Calculated band gap and ionisation energy for films that contain tellurium

With HSE06@PBE in GPAW, the band gap and ionisation energy were calculated for 14 films that contain tellurium. The results are listed in the table. For the structures, an earlier relaxation with PBEsol was used.

| crystal | crystal structure | film | band gap (eV) | ionisation energy (eV) |
|---|---|---|---|---|
| Na2Te(311) | antifluorite | 8.7 Å | 2.0 | 4.400 |
| Pb5TeS4(110) | I4/m | 6.7 Å | 1.3 | 4.478 |
| GeSnTeSe(11-20) | R3m | 6.3 Å | 0.7 | 4.702 |
| Ge2SnTe2Se(010) | Cm | 6.3 Å | 0.7 | 4.791 |
| PbTe(110) | rock salt | 9.1 Å | 1.3 | 4.948 |
| Ge3TeSeS(010) | Cm | 4.0 Å | 1.4 | 5.102 |
| Te8Se(100) | C2 | 3.7 Å | 1.6 | 5.339 |
| Cd5Te2S3(110) | – | 10 Å, Te at the surface | 1.6 | 5.363 |
| CdTe(110) | zinc blende | 9.2 Å | 2.2 | 5.666 |
| NaLiGa2Te4(100) | I-4 | 10.1 Å | 2.3 | 5.721 |
| Cd3Te2Se(100) | Imm2 | 9.0 Å | 2.2 | 5.845 |
| MgZnTe2(11-20) | R3m | 11.0 Å | 2.7 | 5.925 |
| Zn3Te2Se(100) | Imm2 | 4.2 Å | 3.3 | 6.055 |
| ZnCd2Te3(110) | Cmc2_1 | 4.4 Å | 3.2 | 6.115 |

A tendency is seen between band gap and ionisation energy. Where the band gap is larger, the ionisation energy is mostly higher too. Against this tendency, the ionisation energy of Na2Te(311) (4.400 eV) is lower than that of PbTe(110) (4.948 eV), although Na2Te(311) has a larger band gap (2.0 eV against 1.3 eV).